On the density of states near the Fermi level and maximum shift of a host atom of point defects in crystals that contain carbon

We calculated the density of states near the Fermi level and maximum shift of a host atom of 11 point defects in crystals that contain carbon with r2SCAN, running the unnamed code, and the values are set out in the table below.

| crystal | crystal structure | defect | DOS within 0.4 eV of the Fermi level (states/eV per atom) | max. shift of a host atom (Å) |
|---|---|---|---|---|
| V3Al2WC2 | P3m1 | V-on-Al antisite (next to 6 Al, 3 V and 3 W), cell of 32 atoms | 0.56 | 0.0 |
| Ti3Nb2CN4 | Cm | N vacancy (site 3 of 4), cell of 29 atoms | 0.39 | 0.1 |
| Ti3Ta3Al2C4 | P3m1 | C interstitial, cell of 49 atoms | 0.33 | 0.2 |
| NbMo2CN2 | P3m1 | H interstitial, cell of 25 atoms | 0.32 | 0.0 |
| ZrHfC2 | R-3m | Hf vacancy, cell of 27 atoms | 0.29 | 0.1 |
| NbSi3C4 | P3m1 | Li interstitial, cell of 33 atoms | 0.28 | 0.1 |
| ZrTi2C3 | P-3m1 | Zr vacancy, cell of 23 atoms | 0.28 | 0.1 |
| Zr3NbC2N2 | R-3m | Zr vacancy (next to 3 C and 3 N), cell of 31 atoms | 0.27 | 0.1 |
| Nb4WCN4 | P3m1 | O interstitial, cell of 41 atoms | 0.21 | 0.7 |
| Si5C | I-4m2 | Si vacancy (site 2 of 3), cell of 53 atoms | 0.07 | 0.5 |
| Si7Ge4C | Cm | Ge interstitial, cell of 37 atoms | 0.06 | 2.1 |

The density of states near the Fermi level ranged from 0.06 states/eV per atom for the Ge interstitial in Si7Ge4C to 0.56 states/eV per atom for the V-on-Al antisite in V3Al2WC2. Where the density of states near the Fermi level was higher, the maximum shift of a host atom was mostly smaller. An exception was found in the C interstitial in Ti3Ta3Al2C4 and the Li interstitial in NbSi3C4. Although the density of states near the Fermi level was higher for the C interstitial in Ti3Ta3Al2C4 (0.33 states/eV per atom) than for the Li interstitial in NbSi3C4 (0.28 states/eV per atom), the maximum shift of a host atom of the C interstitial in Ti3Ta3Al2C4 was larger: 0.2 Å against 0.1 Å. A further exception was the N vacancy in Ti3Nb2CN4. Its density of states near the Fermi level (0.39 states/eV per atom) was higher than that of the H interstitial in NbMo2CN2 (0.32 states/eV per atom), yet its maximum shift of a host atom (0.1 Å) was larger than the 0.0 Å found for the H interstitial in NbMo2CN2. Crystals that contain silicon, of which there were 3, had a mean density of states near the Fermi level of 0.14 states/eV per atom, compared with 0.33 states/eV per atom for all others.